### Volume per atom and density of crystals with the wurtzite structure

The volume per atom and density were calculated for 7 crystals with the wurtzite structure. The method is PBEsol+D4. The program is GPAW. The calculations do not give the mean atomic mass. The formula does.

| crystal | volume per atom (Å³) | density (g/cm³) | mean atomic mass (u) |
|---|---|---|---|
| ZnO | 11.6 | 5.8 | 40.7 |
| ZnS | 18.9 | 4.3 | 48.7 |
| BN | 5.8 | 3.5 | 12.4 |
| CdS | 24.2 | 5.0 | 72.2 |
| SiC | 10.3 | 3.2 | 20.0 |
| GaN | 11.6 | 6.0 | 41.9 |
| CdSe | 27.5 | 5.8 | 95.7 |

The volume per atom ranges from 5.8 Å³ for BN to 27.5 Å³ for CdSe. Crystals with a larger volume per atom mostly have a higher mean atomic mass.